### Summary of effective electron mass and minimum direct gap for crystals of three elements

The following table contains calculated values of the effective electron mass and minimum direct gap for 7 crystals of three elements. The calculations were performed in Elk 10.4.9 with RPBE. The geometries were taken from an earlier relaxation with PBEsol.

```
crystal  structure  electron mass (mₑ)  minimum direct gap (eV)
Cs2BrCl    Heusler                0.46                    5.314
Cs2BrF     Heusler                0.52                    5.221
Cs2IBr     Heusler                0.31                    4.614
InB3N4       P-43m                0.89                    3.477
ScAuO2    P6_3/mmc                0.63                    2.036
HfSiC2      P6_3mc                0.50                    1.113
Cd2SeS       P-4m2                0.11                    0.985
```

The values of minimum direct gap do not follow those of effective electron mass in any recognizable pattern here.